### Lattice parameter a and density of crystals of space group I4/mmm that contain germanium

The numbers below are calculated, not measured. They give lattice parameter a and density for 8 crystals of space group I4/mmm that contain germanium, from CHGNet 0.3.0 runs in the chgnet package.

| crystal | a (Å) | density (g/cm³) |
|---|---|---|
| Ba2GeO4 | 4.04 | 6.3 |
| LaNi2Ge2 | 4.21 | 7.6 |
| SrNi2Ge2 | 4.19 | 6.5 |
| CaMn2Ge2 | 4.00 | 5.6 |
| ThRu2Ge2 | 4.31 | 10.4 |
| WGe2 | 3.34 | 11.8 |
| MoGe2 | 3.34 | 8.6 |
| Ca2GeO4 | 3.79 | 4.2 |

In this set, lattice parameter a and density look unrelated.